**Calculated maximum atomic spin moment and gap between filled and empty levels of point defects in crystals that contain bismuth**

Here are the calculated maximum atomic spin moment and gap between filled and empty levels of 7 point defects in crystals that contain bismuth. Method: PBE+D3(BJ), run in GPAW 26.7.0.

```json
[
  {"crystal": "BiSBr", "crystal structure": "Pnma", "defect": "Cd-doped, cell of 24 atoms", "max. spin moment of an atom (μB)": 0.3, "gap between filled and empty levels (eV)": 0.028},
  {"crystal": "MnBi2Te4", "crystal structure": "R-3m", "defect": "Pb-doped, cell of 28 atoms", "max. spin moment of an atom (μB)": 4.1, "gap between filled and empty levels (eV)": 0.454},
  {"crystal": "Bi3SbTe4Se2", "crystal structure": "R3m", "defect": "Mn-doped, cell of 30 atoms", "max. spin moment of an atom (μB)": 3.7, "gap between filled and empty levels (eV)": 0.000},
  {"crystal": "Bi2Se3", "crystal structure": "Pnma", "defect": "12.5% Cr", "max. spin moment of an atom (μB)": 2.9, "gap between filled and empty levels (eV)": 0.535},
  {"crystal": "BiF5", "crystal structure": "I4/m", "defect": "Hf-doped, cell of 24 atoms", "max. spin moment of an atom (μB)": 0.4, "gap between filled and empty levels (eV)": 1.212},
  {"crystal": "Bi5SbTe6", "crystal structure": "P3m1", "defect": "Bi vacancy (site 2 of 5), cell of 35 atoms", "max. spin moment of an atom (μB)": 0.0, "gap between filled and empty levels (eV)": 0.000},
  {"crystal": "BiSbTe3", "crystal structure": "R3m", "defect": "Ti-doped, cell of 35 atoms", "max. spin moment of an atom (μB)": 0.6, "gap between filled and empty levels (eV)": 0.000}
]
```

We see no clear link between the gap between filled and empty levels and the maximum atomic spin moment here. Of the crystals, 3 contain antimony. Their mean gap between filled and empty levels is 0.000 eV, against 0.557 eV for the others.